Crystals of space group Cmm2 compared by mean nearest-neighbour distance and formation energy

Here we compare 12 crystals of space group Cmm2. For each one the table gives the mean nearest-neighbour distance and formation energy. The values come from PBEsol calculations in VASP.

| crystal | mean nearest-neighbour distance (Å) | formation energy (eV/atom) |
|---|---|---|
| NaYCu5Ir5 | 2.529 | 0.0193 |
| Al5Cu4Ag3 | 2.524 | -0.0611 |
| SiGeSn2Se8 | 2.516 | -0.0763 |
| AlIn3Sb2As2 | 2.609 | -0.1382 |
| Al5Cu4Ir3 | 2.416 | -0.1592 |
| VCu3Se2S2 | 2.259 | -0.5518 |
| Zr2Ta5NbSi4 | 2.622 | -0.6492 |
| WGe2PbO8 | 1.945 | -1.5871 |
| YScSi3N4O3 | 1.775 | -2.1441 |
| HfTiV2O8 | 1.904 | -2.8804 |
| Ba3ZrTi2O9 | 2.111 | -3.2776 |
| ZrHfTi2O8 | 1.970 | -3.3332 |

At the top of the mean nearest-neighbour distance scale stands Zr2Ta5NbSi4, with 2.622 Å. At the bottom stands YScSi3N4O3, with 1.775 Å. As a rule, a higher formation energy comes with a larger mean nearest-neighbour distance. The rule is a tendency, not a law. An exception is SiGeSn2Se8 against Zr2Ta5NbSi4. Its formation energy is higher (-0.0763 eV/atom against -0.6492 eV/atom), yet its mean nearest-neighbour distance is smaller (2.516 Å against 2.622 Å).